## Crystals of space group I-42m: calculated mean nearest-neighbour distance, maximum zone-centre phonon frequency without LO shift and electronic permittivity

Here we compare 11 crystals of space group I-42m in terms of their mean nearest-neighbour distance, maximum zone-centre phonon frequency without LO shift and electronic permittivity. The values were computed with PBEsol, using VASP.

```json
[
  {"crystal": "LiAg2PS4", "mean nearest-neighbour distance (Å)": 2.224, "max. phonon at Γ, no LO shift (cm⁻¹)": 496, "electronic relative permittivity": 6.42},
  {"crystal": "CsAg2PS4", "mean nearest-neighbour distance (Å)": 2.342, "max. phonon at Γ, no LO shift (cm⁻¹)": 509, "electronic relative permittivity": 6.33},
  {"crystal": "KAg2PS4", "mean nearest-neighbour distance (Å)": 2.313, "max. phonon at Γ, no LO shift (cm⁻¹)": 515, "electronic relative permittivity": 6.27},
  {"crystal": "RbAg2PS4", "mean nearest-neighbour distance (Å)": 2.325, "max. phonon at Γ, no LO shift (cm⁻¹)": 513, "electronic relative permittivity": 6.26},
  {"crystal": "NaAg2PS4", "mean nearest-neighbour distance (Å)": 2.265, "max. phonon at Γ, no LO shift (cm⁻¹)": 509, "electronic relative permittivity": 6.18},
  {"crystal": "Zr3HfO8", "mean nearest-neighbour distance (Å)": 2.068, "max. phonon at Γ, no LO shift (cm⁻¹)": 694, "electronic relative permittivity": 5.48},
  {"crystal": "Al4CN2O", "mean nearest-neighbour distance (Å)": 1.911, "max. phonon at Γ, no LO shift (cm⁻¹)": 818, "electronic relative permittivity": 5.12},
  {"crystal": "Hf3SnO8", "mean nearest-neighbour distance (Å)": 2.031, "max. phonon at Γ, no LO shift (cm⁻¹)": 705, "electronic relative permittivity": 5.10},
  {"crystal": "CaLi2PbO4", "mean nearest-neighbour distance (Å)": 2.038, "max. phonon at Γ, no LO shift (cm⁻¹)": 535, "electronic relative permittivity": 4.66},
  {"crystal": "CaLi2GeO4", "mean nearest-neighbour distance (Å)": 1.892, "max. phonon at Γ, no LO shift (cm⁻¹)": 702, "electronic relative permittivity": 3.38},
  {"crystal": "Li3NbO4", "mean nearest-neighbour distance (Å)": 1.899, "max. phonon at Γ, no LO shift (cm⁻¹)": 807, "electronic relative permittivity": 3.23}
]
```

On the whole, the mean nearest-neighbour distance is larger in crystals whose electronic permittivity is higher, although not in every case. A counterexample is provided by LiAg2PS4 and RbAg2PS4. With an electronic permittivity of 6.42, LiAg2PS4 lies above RbAg2PS4 at 6.26, but its mean nearest-neighbour distance, at 2.224 Å, is smaller than the 2.325 Å found for RbAg2PS4. Along LiAg2PS4 6.42, NaAg2PS4 6.18, KAg2PS4 6.27, RbAg2PS4 6.26, CsAg2PS4 6.33, in which one element descends its group of the periodic table, the electronic permittivity moves up and down rather than in one direction. A word of caution is in order. Such calculations do not establish that all of these crystals can be made, and some exist only on paper.